**Crystals that contain sulfur: minimum direct gaps**

The following minimum direct gaps of 10 crystals that contain sulfur come from calculations I ran in VASP with PBEsol+D3(BJ). Structural relaxation was done separately, with r2SCAN+D3(BJ), before these runs. Note on the table: the mean atomic mass is taken from the formula and is not a calculated quantity.

| crystal | minimum direct gap (eV) | mean atomic mass (u) |
|---|---|---|
| H16C11S2 (P-1) | 1.71 | 7 |
| H10C14SNO (P2_1/c) | 1.32 | 9 |
| H9C12S2NO (P2_1/c) | 2.64 | 10 |
| H2C4SN (P2_1/c) | 2.86 | 12 |
| H3C4S2NO (P-1) | 1.16 | 13 |
| H2C7S6 (P-1) | 0.98 | 19 |
| In2S3 (Cmc2_1) | 1.28 | 65 |
| Sn2SeS3 (C2/m) | 1.11 | 69 |
| Al2Ga6Te3Se3S2 (Pm) | 0.83 | 72 |
| Cu2Bi2SeSO2 (P4mm) | 0.48 | 86 |

I see a general tendency for the mean atomic mass to decrease as the minimum direct gap increases. H2C4SN goes against this. Its minimum direct gap is larger than that of H16C11S2 (2.86 eV against 1.71 eV), yet its mean atomic mass is higher (12 u against 7 u). I find the largest value of minimum direct gap for H2C4SN, 2.86 eV, and the smallest for Cu2Bi2SeSO2, 0.48 eV.

Whether all of these crystals can be made is not something these calculations show. Some of them exist only on paper.